Computed values of outward shift of the neighbours, defect formation energy and maximum shift of a host atom for point defects in crystals that contain germanium

Calculations with SevenNet-l3i5+D3(BJ), run in SevenNet 0.13.0, provide the outward shift of the neighbours, defect formation energy and maximum shift of a host atom of the 11 point defects in crystals that contain germanium listed below.

| crystal | crystal structure | defect | mean outward shift of neighbours (Å) | defect formation energy (eV) | max. shift of a host atom (Å) |
|---|---|---|---|---|---|
| Ge3N4 | P31c | Ge vacancy (site 2 of 2), cell of 27 atoms | 0.062 | 9.0 | 0.23 |
| TiPtGe | I-4m2 | Ti-on-Ge antisite, +0.8% biaxial strain in the (001) plane, cell of 24 atoms | 0.003 | 2.0 | 0.03 |
| Cs2Ge2Br3Cl3 | Cm | Br-on-Cl antisite (1-fold site), cell of 30 atoms | 0.134 | 0.3 | 0.13 |
| Ru2SiGe | P2_1 | Si vacancy, cell of 31 atoms | −0.028 | 2.8 | 0.22 |
| Si2GeSnO8 | Immm | O vacancy (next to 1 Ge, 1 Si and 1 Sn), cell of 35 atoms | −0.136 | 3.7 | 0.43 |
| GeO2 | P3_221 | O vacancy, cell of 26 atoms | −0.281 | 0.9 | 0.36 |
| GeAsSe | – | Ge vacancy (site 1 of 2), sheet, cell of 23 atoms | −0.586 | 1.4 | 1.08 |
| Si6GeC5 | P31m | Si-on-C antisite (site 1 of 2), cell of 36 atoms | 0.305 | 2.9 | 0.32 |
| Ge3Sn | P3m1 | Sn-on-Ge antisite (site 2 of 6), cell of 32 atoms | 0.146 | −0.2 | 0.16 |
| SrAlGeH | P3m1 | Al vacancy, cell of 35 atoms | 1.020 | 1.0 | 1.02 |
| Mg2GeSnN4 | Pc | Sn vacancy, cell of 31 atoms | 0.152 | 8.9 | 0.44 |

The outward shift of the neighbours ranges from −0.586 Å for the Ge vacancy in GeAsSe to 1.020 Å for the Al vacancy in SrAlGeH. The maximum shift of a host atom and the outward shift of the neighbours show no evident connection across these crystals.

Only neutral defects are treated, and the energies assume that atoms are exchanged with the pure elements.